## Phonon-limited resistivity at 300 K, Drude plasma energy and bulk modulus for a set of crystals that contain aluminium

Listed below are 13 crystals that contain aluminium. For each, the phonon-limited resistivity at 300 K, Drude plasma energy and bulk modulus were obtained by calculation with PBEsol in the unnamed code.

```
crystal,resistivity from phonons at 300 K (μΩ cm),Drude plasma energy (eV),bulk modulus (GPa)
TiNbAlW (P4mm),41.7,2.9,170.73
TiAlIr (I4mm),46.5,3.3,176.97
Ta3AlRu2 (P4/mmm),46.8,4.0,202.42
TiNbAl4 (Amm2),16.7,4.1,126.08
Ti2AlMo (P4/mmm),26.4,4.2,145.87
TiAlNi2 (Heusler),45.1,4.3,180.90
Al3NiRhRu (P4mm),8.5,4.4,198.98
TiAl2Rh (P4/mmm),24.2,4.8,156.92
NbAlCuAg (P4mm),10.4,4.9,150.25
AlRh (CsCl type),4.4,4.9,212.82
AlGaRu2 (Heusler),8.9,7.1,225.00
Al5Ag (P2/m),6.4,8.9,88.30
AlCuAg (half-Heusler),6.0,9.2,100.95
```

A relation between the Drude plasma energy and the bulk modulus is not apparent from these data. Of the crystals listed, 3 contain silver. Their mean bulk modulus is 113.17 GPa, while that of the others is 179.67 GPa. The bulk modulus ranges from 88.30 GPa for Al5Ag to 225.00 GPa for AlGaRu2.